# Point defects in crystals that contain gallium: distance to the site's neighbours and maximum gap near the Fermi level

The distance to the site's neighbours and maximum gap near the Fermi level of 12 point defects in crystals that contain gallium were calculated with PBEsol. The program was GPAW. The results are in the table.

| crystal | crystal structure | defect | mean distance to neighbours (Å) | max. gap near the Fermi level (eV) |
|---|---|---|---|---|
| GaSb3Te2Se4 | – | Br-doped, sheet, cell of 20 atoms | 3.02 | 0.3 |
| AlGaInAs3 | P3m1 | S-doped, cell of 24 atoms | 2.57 | 0.3 |
| GaAlAs2 | Cm | 11.1% Ge | 2.50 | 0.4 |
| AlGa5As6 | P3m1 | Zn-doped, cell of 36 atoms | 2.43 | 0.4 |
| AlGaAg2Se4 | I-4 | Zn-doped, cell of 32 atoms | 2.42 | 0.6 |
| Al3Ga4As7 | C2 | Ge-doped, cell of 28 atoms | 2.51 | 0.7 |
| Ga2TeS2 | I4_1md | Sn-doped, cell of 30 atoms | 2.68 | 0.7 |
| Ga2TeSe | – | 5.56% Cd, sheet | 2.73 | 1.1 |
| Ga2CdSe4 | I-4 | Ag-doped, cell of 35 atoms | 2.58 | 1.2 |
| Al2GaAs3 | Imm2 | Te-doped, cell of 30 atoms | 2.70 | 1.3 |
| Ga2In2SeS3 | – | 12.5% Ge, sheet | 2.49 | 1.3 |
| GaN | Cmc2_1 | Al-doped, +1.2% biaxial strain in the (11-20) plane, cell of 32 atoms | 1.90 | 1.9 |

6 crystals in the table contain aluminium. Their mean maximum gap near the Fermi level is 0.6 eV. The other crystals have a mean maximum gap near the Fermi level of 1.1 eV. Compare the maximum gap near the Fermi level with the distance to the site's neighbours. No clear pattern appears.